# Table of density of states near the Fermi level, degree of spin polarisation near the Fermi level and maximum atomic spin moment for crystals of space group P4/mmm that contain oxygen

For 14 crystals of space group P4/mmm that contain oxygen I calculated the density of states near the Fermi level, degree of spin polarisation near the Fermi level and maximum atomic spin moment with PBE, using SIESTA 5.4.2. The results are in the table below. I used structures that had already been relaxed with PBEsol.

| crystal | DOS within 0.2 eV of the Fermi level (states/eV per atom) | degree of spin polarisation (%) | max. spin moment of an atom (μB) |
|---|---|---|---|
| TiNbPb2O6 | 0.234 | 2.6 | 0.1 |
| Sr2MnCoO6 | 0.567 | 9.8 | 2.4 |
| Sr2VMnO6 | 0.207 | 26.5 | 2.8 |
| Ca2VMnO6 | 0.213 | 30.3 | 2.7 |
| MgCoPb2O4 | 0.433 | 30.3 | 0.7 |
| MnFePb2O6 | 0.352 | 45.1 | 2.9 |
| La2NiSiO6 | 0.163 | 49.8 | 0.5 |
| La2VCuO6 | 0.350 | 54.8 | 0.7 |
| CdCoPb2O4 | 0.577 | 60.4 | 1.8 |
| Sr2CoCuO6 | 0.624 | 61.3 | 1.9 |
| ZnCoPb2O4 | 0.493 | 69.4 | 1.9 |
| La2VZnO6 | 0.299 | 77.8 | 0.8 |
| VCdSeO2 | 0.304 | 79.6 | 0.9 |
| La2VAlO6 | 0.216 | 83.1 | 1.5 |

I looked for a link between density of states near the Fermi level and maximum atomic spin moment here and did not find a clear one. Of the entries, 5 contain cobalt. Their mean density of states near the Fermi level is 0.539 states/eV per atom, while the other crystals come to 0.260 states/eV per atom.